**Crystals of four elements: effective electron mass and band gap**

The table lists effective electron mass and band gap for 7 crystals of four elements. All values were calculated at the LDA+SOC level with GPAW. Structure relaxation was done separately, with r2SCAN.

| crystal | electron mass (mₑ) | band gap (eV) |
|---|---|---|
| Na6B2Se5S (P1) | 1.27 | 1.97 |
| Na3BSe2S (Cc) | 1.23 | 2.07 |
| Na3BSeS2 (C2/c) | 1.14 | 2.22 |
| CsKGe2I6 (R3m) | 0.25 | 0.83 |
| Al2Cu2TeS3 (C2) | 0.20 | 1.13 |
| AlInAsP (P3m1) | 0.07 | 0.52 |
| AlGa5As4P2 (Pmm2) | 0.06 | 0.85 |

On the whole, the band gap is larger in crystals whose effective electron mass is larger. The tendency does not hold for Na6B2Se5S compared with Na3BSeS2. Na6B2Se5S has the larger effective electron mass, 1.27 mₑ against 1.14 mₑ. Its band gap of 1.97 eV is still smaller than the 2.22 eV of Na3BSeS2. 3 crystals in the table contain selenium. Their mean effective electron mass is 1.21 mₑ, compared with 0.15 mₑ for the remaining ones. Na6B2Se5S has the largest effective electron mass here (1.27 mₑ). AlGa5As4P2 has the smallest (0.06 mₑ).